### A table of density of states near the Fermi level and maximum atomic spin moment for films with (110) faces

Using FLEUR with PW91, we obtained the density of states near the Fermi level and maximum atomic spin moment of 6 films with (110) faces, listed below. Structural relaxation was done separately, with PBEsol.

\begin{tabular}{lrrrr}
\hline
crystal & crystal structure & film & DOS within 0.2 eV of the Fermi level (states/eV per atom) & max. spin moment of an atom (μB) \\
\hline
Fe2CoNi(110) & P4/mmm & 8.1 Å & 0.785 & 2.90 \\
ZrCrN2(110) & P4/mmm & 8.8 Å & 0.329 & 2.63 \\
Fe2PdPt(110) & Pmmm & 8.7 Å & 0.895 & 3.04 \\
FeCo(110) & CsCl type & 11.9 Å & 0.665 & 2.85 \\
FeNi(110) & P4/mmm & 8.7 Å & 0.862 & 2.91 \\
FeRh(110) & CsCl type & 6.3 Å & 0.875 & 3.21 \\
\hline
\end{tabular}

As a general tendency, the density of states near the Fermi level is higher in crystals whose maximum atomic spin moment is larger. Compare FeRh(110) and Fe2PdPt(110): the maximum atomic spin moment is larger for FeRh(110) (3.21 μB against 3.04 μB), while the density of states near the Fermi level of FeRh(110) is lower (0.875 states/eV per atom against 0.895 states/eV per atom). Among these crystals, FeRh(110) has the largest maximum atomic spin moment (3.21 μB) and ZrCrN2(110) the smallest (2.63 μB).